### Computed band gap, density and volume per atom in crystals of space group P-3m1 that contain oxygen

The table lists the band gap, density and volume per atom of 8 crystals of space group P-3m1 that contain oxygen, calculated with PBE in the unnamed plane-wave code.

```
crystal	band gap (eV)	density (g/cm³)	volume per atom (Å³)
ZnGa4O2	0.0	5.082	17.56
Bi2Te2O	0.0	8.220	27.84
Mg5O	0.0	2.085	18.25
SnBi5O2	0.0	9.684	25.63
Ge2Sb2O	0.2	4.736	28.38
Gd3O5	0.6	7.524	15.22
TiO2	2.7	3.259	13.57
Be2H3O	4.2	1.005	10.20
```

Crystals with a larger volume per atom tend to have a smaller band gap. The trend does not hold everywhere. Compared with ZnGa4O2, Ge2Sb2O has a larger volume per atom (28.38 Å³ against 17.56 Å³), but its band gap is larger (0.2 eV against 0.0 eV).